Calculated band gaps of crystals of space group P4/nmm that contain oxygen

For 10 crystals of space group P4/nmm that contain oxygen, we report the band gaps as obtained from calculations with PBE, run in GPAW 26.7.0. The calculations start from crystal structures that had previously been relaxed with rev-vdW-DF2. The column with the mean atomic mass is taken from the formula of each crystal rather than from the calculations.

```
crystal	mean atomic mass (u)	band gap (eV)
FeCuSO	42	0.000
ZnSn2O3	58	0.000
CuGeO2	42	0.000
ZnSnO2	54	0.000
ZnPtO2	73	0.716
GeSnO2	56	0.844
MgSn2O3	52	1.144
CdPbO2	88	1.229
MgSnO2	44	1.837
LiHO	8	4.264
```

There is no evident connection between the mean atomic mass and the band gap of the crystals listed here.